**Results for point defects in crystals that contain magnesium: outward shift of the neighbours and maximum shift of a host atom**

Using VASP 6.6.1, PBE calculations were carried out for 10 point defects in crystals that contain magnesium. The table holds their calculated outward shift of the neighbours and maximum shift of a host atom.

| crystal | crystal structure | defect | mean outward shift of neighbours (Å) | max. shift of a host atom (Å) |
|---|---|---|---|---|
| SrMg2N2 | P-3m1 | Mg vacancy, cell of 29 atoms | 0.21 | 0.25 |
| Mg3Zn2CdO6 | P3m1 | Cd-on-Zn antisite (site 1 of 2), cell of 36 atoms | 0.18 | 0.19 |
| Mg4ZrSi2SnN8 | P1 | N vacancy (site 8 of 8), cell of 31 atoms | 0.05 | 0.08 |
| MgAl2Ir | Heusler | Ir-on-Al antisite, cell of 32 atoms | 0.01 | 0.37 |
| MgPd3 | I4/mmm | Pd-on-Mg antisite, cell of 32 atoms | 0.00 | 0.02 |
| MgZn2 | cubic Laves | Zn-on-Mg antisite, cell of 24 atoms | −0.01 | 0.07 |
| MgZnO2 | P3m1 | Mg-on-Zn antisite (site 1 of 3), cell of 36 atoms | −0.02 | 0.05 |
| BaMg2Bi2 | P-3m1 | Bi vacancy, +1.5% biaxial strain in the (0001) plane, cell of 29 atoms | −0.13 | 0.35 |
| YbMg2Bi2 | P-3m1 | Bi vacancy, −1.2% biaxial strain in the (0001) plane, cell of 29 atoms | −0.13 | 0.42 |
| SrMg2FeH8 | P-3m1 | Fe-on-Mg antisite, cell of 36 atoms | −0.18 | 0.18 |

The maximum shift of a host atom and the outward shift of the neighbours showed no evident connection across these crystals. Of all entries, the Mg vacancy in SrMg2N2 gave the largest outward shift of the neighbours (0.21 Å) and the Fe-on-Mg antisite in SrMg2FeH8 the smallest (−0.18 Å).